For 6 sheets that contain selenium, the band gap, effective electron mass and effective hole mass listed here come from calculations with optB88-vdW, carried out in SIESTA 5.4.2. All values refer to crystal structures that were relaxed beforehand with r2SCAN+D3(BJ).

```
crystal         form  band gap (eV)  electron mass (mₑ)  hole mass (mₑ)
WMoSe3S     2 layers            1.3                0.51           1.310
Pt2Sn2SeS7  2 layers            1.3                0.79           1.197
Mo2SeS3     2 layers            1.0                0.50           0.983
MoSe2       4 layers            0.9                0.56           0.963
BiSbTe2Se   2 layers            0.6                0.09           0.334
HfSeS       2 layers            0.8                0.50           0.210
```

Broadly speaking, a larger effective electron mass goes hand in hand with a larger band gap in this table. The comparison between MoSe2 and WMoSe3S breaks the pattern. The effective electron mass is 0.56 mₑ for MoSe2 and 0.51 mₑ for WMoSe3S, but the band gap of MoSe2, 0.9 eV, is smaller than the 1.3 eV found for WMoSe3S. BiSbTe2Se has the smallest effective electron mass in the table (0.09 mₑ), and Pt2Sn2SeS7 the largest (0.79 mₑ).